The volume per atom and longitudinal speed of sound given below were computed for 7 crystals that contain cadmium at the SevenNet-l3i5 level, with SevenNet 0.13.0 used for all runs.

| crystal | structure | volume per atom (Å³) | longitudinal speed of sound (km/s) |
|---|---|---|---|
| MgZn4CdO6 | Cm | 13.07 | 5.6 |
| MgZn2CdO4 | P3m1 | 13.44 | 5.6 |
| MgCdW2O8 | P2 | 12.37 | 5.1 |
| CdS | wurtzite | 26.23 | 4.0 |
| MgZnCdSe3 | P3m1 | 26.84 | 3.9 |
| Zn2CdHg3S6 | P3m1 | 24.59 | 3.6 |
| CdPb2Te3 | P-3m1 | 33.11 | 2.8 |

Where a crystal has a higher longitudinal speed of sound than another, its volume per atom is in most cases smaller. Exceptions exist, such as MgZn2CdO4 compared with MgCdW2O8. The longitudinal speed of sound of MgZn2CdO4 (5.6 km/s) is higher than that of MgCdW2O8 (5.1 km/s), but its volume per atom (13.44 Å³) is larger than 12.37 Å³. The largest volume per atom in the table is found for CdPb2Te3 (33.11 Å³), and the smallest volume per atom for MgCdW2O8 (12.37 Å³). Averaged over the 3 crystals that contain oxygen, the volume per atom comes to 12.96 Å³, while the other crystals give a mean of 27.69 Å³. These results say nothing about whether all the crystals can be produced. Some of them are purely hypothetical.